Calculated change in volume per atom, maximum gap near the Fermi level and distance to the site's neighbours for point defects in crystals that contain lead

The following table gives the change in volume per atom, maximum gap near the Fermi level and distance to the site's neighbours for 16 point defects in crystals that contain lead. The values are results of PBEsol calculations run in GPAW.

```
crystal     crystal structure                                         defect  change in volume (%)  max. gap near the Fermi level (eV)  mean distance to neighbours (Å)
PbF2                     R-3m  25% Bi, −3% biaxial strain in the (111) plane                   2.0                                 3.3                            2.552
BaZr2PbO6                Pmm2                                        16.7% F                   1.0                                 2.2                            2.146
GePbB2O6                  R-3                     Si-doped, cell of 40 atoms                   4.2                                 2.2                            1.708
PbTiO3                   P4mm                      F-doped, cell of 30 atoms                  -1.7                                 1.8                            2.100
CaPbS2                   R-3m                     Sc-doped, cell of 28 atoms                  -1.3                                 1.5                            2.614
SiPbS3                    R3c                                         25% Bi                   0.0                                 1.4                            2.570
Ti2SnPbO6                P4mm                                        16.7% F                  -1.5                                 1.3                            1.989
Pb3O4                P4_2/mbc                     Sn-doped, cell of 28 atoms                  -1.5                                 1.2                            2.092
Si2PbC3                  P3m1                                        5.56% B                   0.7                                 0.6                            1.992
Li2HfPbSe4               Pmm2                     Bi-doped, cell of 32 atoms                  -1.0                                 0.5                            2.792
Ba2PbO4                I4/mmm                                         25% Cl                  28.6                                 0.5                            2.590
SnPb3Te4                  R3m                     Li-doped, cell of 32 atoms                  -1.1                                 0.5                            3.177
Li4PbSe2I2             P4/mmm                                         25% Sb                   0.6                                 0.5                            2.771
Li2GePbSe4                I-4                     Sn-doped, cell of 32 atoms                  -0.3                                 0.4                            2.871
CdPbSe2                  R-3m                     Bi-doped, cell of 28 atoms                  -0.1                                 0.3                            2.963
PbTe                rock salt                     Br-doped, cell of 32 atoms                   0.0                                 0.2                            3.283
```

- Of all crystals listed, Br-doped PbTe shows the largest distance to the site's neighbours (3.283 Å). At the other end of the range stands Si-doped GePbB2O6, with 1.708 Å.
- In general, the distance to the site's neighbours is smaller where the maximum gap near the Fermi level is larger.
- The trend does not hold for all pairs. The maximum gap near the Fermi level of PbF2 with 25% Bi is larger than that of Ti2SnPbO6 with 16.7% F (3.3 eV against 1.3 eV), but its distance to the site's neighbours is larger (2.552 Å against 1.989 Å).
- Another case of this kind concerns Sc-doped CaPbS2 and Si2PbC3 with 5.56% B. The maximum gap near the Fermi level of Sc-doped CaPbS2, at 1.5 eV, is larger than the 0.6 eV found for Si2PbC3 with 5.56% B. Nevertheless, its distance to the site's neighbours is larger, with 2.614 Å compared with 1.992 Å.
- Taken as a group, the 6 crystals that contain oxygen have a mean distance to the site's neighbours of 2.104 Å, against 2.758 Å for the rest of the table.